Using r2SCAN in VASP, effective electron mass and mean nearest-neighbour distance were calculated for 10 crystals that contain scandium, and the table gives the results. Mean atomic masses are taken from the formula and are not results of the calculations.

<table>
<tr><th>crystal</th><th>electron mass (mₑ)</th><th>mean atomic mass (u)</th><th>mean nearest-neighbour distance (Å)</th></tr>
<tr><td>CsScSe2 (R-3m)</td><td>0.56</td><td>84.0</td><td>2.9569</td></tr>
<tr><td>ScIn3N4 (Pm)</td><td>0.16</td><td>55.7</td><td>2.1344</td></tr>
<tr><td>LuScO3 (R-3c)</td><td>0.70</td><td>53.6</td><td>2.0206</td></tr>
<tr><td>Sc2CdS4 (spinel)</td><td>0.30</td><td>47.2</td><td>2.5461</td></tr>
<tr><td>LaScO3 (cubic perovskite)</td><td>0.72</td><td>46.4</td><td>2.1953</td></tr>
<tr><td>ScInO3 (P3m1)</td><td>0.37</td><td>41.6</td><td>2.1204</td></tr>
<tr><td>Sc2GeS4 (Cmme)</td><td>0.62</td><td>41.5</td><td>2.5755</td></tr>
<tr><td>YScGaN3 (Pm)</td><td>0.41</td><td>40.9</td><td>2.1673</td></tr>
<tr><td>Sc4GeO8 (C2/m)</td><td>0.89</td><td>29.3</td><td>1.9725</td></tr>
<tr><td>Sc4AlN5 (R-3m)</td><td>0.29</td><td>27.7</td><td>2.2019</td></tr>
</table>

The effective electron mass is largest for Sc4GeO8 (0.89 mₑ) and smallest for ScIn3N4 (0.16 mₑ). Here, knowing the mean nearest-neighbour distance of a crystal says little about its effective electron mass. A clear contrast appears between Sc2CdS4 and Sc2GeS4: nearly equal in mean nearest-neighbour distance (2.5461 Å, 2.5755 Å), they differ in effective electron mass (0.30 mₑ, 0.62 mₑ). For the 3 crystals that contain nitrogen, the mean effective electron mass comes to 0.29 mₑ. The other crystals give a mean of 0.59 mₑ.